For 13 crystals that contain rubidium, the table lists density, mean nearest-neighbour distance and band gap. These are calculated values, obtained with PBE in SIESTA 5.4.2. The mean atomic mass isn't a calculated result, of course: it follows directly from the formula. With PBE, volumes usually come out slightly too large, so the densities are slightly underestimated.

```
crystal	structure	density (g/cm³)	mean atomic mass (u)	mean nearest-neighbour distance (Å)	band gap (eV)
RbAlF4	P4/mbm	3.6	31	2.01	7.0
RbF	CsCl type	4.3	52	2.97	6.0
Cs3RbCl4	Cmmm	3.8	78	3.50	5.3
RbF	zinc blende	2.9	52	2.70	4.7
Rb2Te	antifluorite	3.1	100	3.72	1.9
Rb3Au3Sb2	R-3m	6.6	136	3.13	1.3
RbK3Te4Se	Imm2	3.4	88	3.10	0.8
RbCaInP2	P-4m2	2.9	60	2.90	0.8
RbBaInP2	P-4m2	3.3	80	3.09	0.0
RbIn3C5	Amm2	3.3	54	1.90	0.0
RbO3	I4/mcm	2.8	33	1.79	0.0
RbYAg8	C2/m	7.3	104	2.90	0.0
Rb2HfCdSe4	P-6m2	4.5	97	2.79	0.0
```

Rb2Te has the largest mean nearest-neighbour distance in the table, at 3.72 Å, and RbO3 the smallest, at 1.79 Å. Broadly, the higher the mean atomic mass, the larger the mean nearest-neighbour distance, though the rule is not strict. RbYAg8 goes against this: its mean atomic mass is higher than that of Cs3RbCl4 (104 u against 78 u), yet its mean nearest-neighbour distance is smaller (2.90 Å against 3.50 Å). The same happens with Rb2HfCdSe4 and RbF (CsCl type). Rb2HfCdSe4 has the higher mean atomic mass, at 97 u compared with 52 u, and yet its mean nearest-neighbour distance is smaller, at 2.79 Å compared with 2.97 Å for RbF (CsCl type).